For 7 crystals that contain hafnium, we calculated the product of resistivity and mean free path, phonon-limited resistivity at 300 K, density and Drude plasma energy with PBEsol in the unnamed plane-wave code, and the results are listed in the table.

| crystal | structure | resistivity × mean free path (×10⁻¹⁶ Ω m²) | resistivity from phonons at 300 K (μΩ cm) | density (g/cm³) | Drude plasma energy (eV) |
|---|---|---|---|---|---|
| HfNb2CN2 | P-3m1 | 7.55 | 42.05 | 10.2 | 7.2 |
| ZrHfSiB | P4/mmm | 11.62 | 11.47 | 7.8 | 5.4 |
| ScHf5 | P-62m | 17.89 | 37.59 | 11.9 | 3.3 |
| HfTaC2 | P-3m1 | 12.65 | 33.28 | 13.1 | 5.0 |
| HfNiRuSi2 | I-4m2 | 12.43 | 20.00 | 9.3 | 4.7 |
| HfNbSi | Ima2 | 14.10 | 28.79 | 9.8 | 3.8 |
| ScHfN2 | R-3m | 10.27 | 9.81 | 9.3 | 6.8 |

The product of resistivity and mean free path runs from 7.55 ×10⁻¹⁶ Ω m² for HfNb2CN2 up to 17.89 ×10⁻¹⁶ Ω m² for ScHf5. In most cases, going to a crystal with a larger product of resistivity and mean free path brings a lower Drude plasma energy. The tendency does not hold everywhere. Take HfTaC2 and HfNiRuSi2: HfTaC2 has the larger product of resistivity and mean free path, 12.65 ×10⁻¹⁶ Ω m² against 12.43 ×10⁻¹⁶ Ω m², but its Drude plasma energy of 5.0 eV is higher than the 4.7 eV of HfNiRuSi2.